Table of calculated densities of states near the Fermi level: crystals of space group P4mm

The values in this table come from PBE calculations in ABINIT 10.8.3 and cover the densities of states near the Fermi level of 10 crystals of space group P4mm. All calculations use structures relaxed beforehand with PBEsol. Unlike the other columns, the mean atomic mass requires no calculation beyond the formula.

```
crystal	mean atomic mass (u)	DOS within 0.2 eV of the Fermi level (states/eV per atom)
Au3Se2	150	0.51
AlAg2Pt2As	118	0.54
AlAg2Ir2As	117	0.19
CoPt3Si2Ge2	106	0.22
HfWMo2N2	97	0.38
HfNb2WN2	96	0.74
Cu3Se2	70	0.49
CoNi3Si2Ge2	55	0.22
ReMoO6	47	0.17
Ti2Al3Co	39	0.80
```

We find no clear link between the density of states near the Fermi level and the mean atomic mass in this set. ReMoO6 marks the lower end of the density of states near the Fermi level values with 0.17 states/eV per atom, and Ti2Al3Co the upper end with 0.80 states/eV per atom.